### Calculated work function and density of states near the Fermi level of films that contain tantalum

We calculated the work function and density of states near the Fermi level of 10 films that contain tantalum with AM05, using SIESTA, and collected the results in this table. All geometries were relaxed with PBEsol first, and the values here were calculated on those.

\begin{tabular}{lrrrr}
\hline
crystal & crystal structure & film & work function (eV) & DOS within 0.2 eV of the Fermi level (states/eV per atom) \\
\hline
TaN(10-10) & P-62m & 16.4 Å & 3.893 & 0.2 \\
HfTa4C5(100) & C2/m & 18.2 Å & 4.159 & 0.3 \\
TiTaC2(110) & P4/mmm & 4.4 Å & 3.442 & 0.4 \\
TiTaSi3Ge(100) & C2 & 4.2 Å & 4.196 & 0.4 \\
Zr3Ta5Al2N5(100) & – & 8 Å, Al at the surface & 3.956 & 0.5 \\
Ta2AsP(11-20) & P-6m2 & 10.0 Å & 3.997 & 0.5 \\
Ta3W2C5(11-20) & – & 8 Å, W at the surface & 4.109 & 0.6 \\
TaNbN(11-20) & P3m1 & 4.6 Å & 3.044 & 0.7 \\
TaNb(100) & Cmmm & 9.8 Å & 2.990 & 0.9 \\
TaGe2(0001) & P6\_222 & 6.7 Å & 4.192 & 0.9 \\
\hline
\end{tabular}

The work function hardly tells TiTaSi3Ge(100) and TaGe2(0001) apart (4.196 eV against 4.192 eV). The density of states near the Fermi level does, with 0.4 states/eV per atom against 0.9 states/eV per atom. There is no clear connection between the work function and the density of states near the Fermi level for these crystals.